# Shear modulus, Poisson's ratio, transverse speed of sound and mean nearest-neighbour distance of crystals of space group Amm2

Listed here are 12 crystals of space group Amm2 together with their shear modulus, Poisson's ratio, transverse speed of sound and mean nearest-neighbour distance, which were obtained from SevenNet-l3i5 calculations in SevenNet 0.13.0.

| crystal | shear modulus (GPa) | Poisson's ratio | transverse speed of sound (km/s) | mean nearest-neighbour distance (Å) |
|---|---|---|---|---|
| FeCoB2 | 94.99 | 0.35 | 3.634 | 1.9858 |
| Al3InAs3P | 31.87 | 0.29 | 2.875 | 2.4601 |
| Mn2SeSO8 | 27.81 | 0.28 | 2.769 | 1.6696 |
| MnFeNi9Pt | 74.38 | 0.34 | 2.704 | 2.4699 |
| MgZnCd2O4 | 28.60 | 0.38 | 2.301 | 2.0653 |
| V3Rh5 | 39.33 | 0.42 | 1.985 | 2.6172 |
| Zn3CdTe2SeS | 18.37 | 0.34 | 1.888 | 2.5256 |
| Co3Cu3Sn2 | 30.90 | 0.39 | 1.827 | 2.5723 |
| In3AuAs3P | 19.68 | 0.33 | 1.813 | 2.5559 |
| Zn2Cd2Te2SeS | 16.70 | 0.34 | 1.787 | 2.5565 |
| ZnCd2HgS4 | 16.44 | 0.36 | 1.782 | 2.4712 |
| Cd4Te2SeS | 12.78 | 0.35 | 1.553 | 2.6886 |

Crystals with a higher transverse speed of sound tend to have a smaller mean nearest-neighbour distance. Compared with ZnCd2HgS4, V3Rh5 has a higher transverse speed of sound (1.985 km/s vs. 1.782 km/s) and still a larger mean nearest-neighbour distance (2.6172 Å vs. 2.4712 Å), contrary to the trend. With 2.6886 Å, Cd4Te2SeS shows the largest mean nearest-neighbour distance in the table, while the smallest mean nearest-neighbour distance, 1.6696 Å, belongs to Mn2SeSO8.